**Computed mean nearest-neighbour distance and formation energy for crystals of space group P6_3/mmc that contain indium**

Using PBEsol in VASP 6.6.1, we calculated the mean nearest-neighbour distance and formation energy of 20 crystals of space group P6_3/mmc that contain indium, and the results are collected in the table below. The mean atomic mass in the table is not a calculated result, but follows directly from each formula.

```
crystal,mean nearest-neighbour distance (Å),mean atomic mass (u),formation energy (eV/atom)
YInCd2O5,2.165,57,-1.9250
InHgO2,2.215,87,-1.0180
SrIn2P2,2.705,76,-0.6108
CaIn2P2,2.664,66,-0.6080
BaIn2P2,2.744,86,-0.6004
BaInBi,3.275,154,-0.5411
Nb2InC,2.383,78,-0.5221
CaIn2,3.008,90,-0.4940
In2Pt3,2.743,163,-0.4853
CaInAs,3.046,77,-0.4682
Sc2In,2.955,68,-0.4240
CuInS2,2.235,61,-0.3750
SrIn3,3.192,108,-0.3631
InAgS2,2.662,72,-0.3469
InTe,3.030,121,-0.1693
InNiAu,2.664,123,-0.1120
InAg2,2.772,110,-0.0266
In3Ni,2.580,101,0.1131
InN,2.344,64,0.3950
TiIn3C3,2.252,61,0.7621
```

TiIn3C3 has the highest formation energy in the table, 0.7621 eV/atom, and YInCd2O5 the lowest formation energy, -1.9250 eV/atom. There is no obvious pattern linking the mean atomic mass to the formation energy in this set.